For 8 crystals of two elements we calculated the density and Fermi velocity with r2SCAN in VASP 6.6.1. The values are set out in the following table.

| crystal | structure | density (g/cm³) | mean Fermi velocity (×10⁵ m/s) |
|---|---|---|---|
| Ba2N | R-3m | 4.507 | 3.15 |
| Mg2Bi | antifluorite | 4.840 | 7.26 |
| Ga2Cu | CdI2 type | 7.539 | 11.39 |
| In2Ag | antifluorite | 7.733 | 13.03 |
| YHg | rock salt | 8.397 | 4.24 |
| NbMo | R-3m | 9.118 | 6.03 |
| Ni3Pd | Fm-3m | 9.888 | 3.59 |
| VW | Fd-3m | 13.328 | 5.03 |

At the top of the range for density is VW, with 13.328 g/cm³. At the bottom is Ba2N, with 4.507 g/cm³. In this table there is no clear relationship between Fermi velocity and density.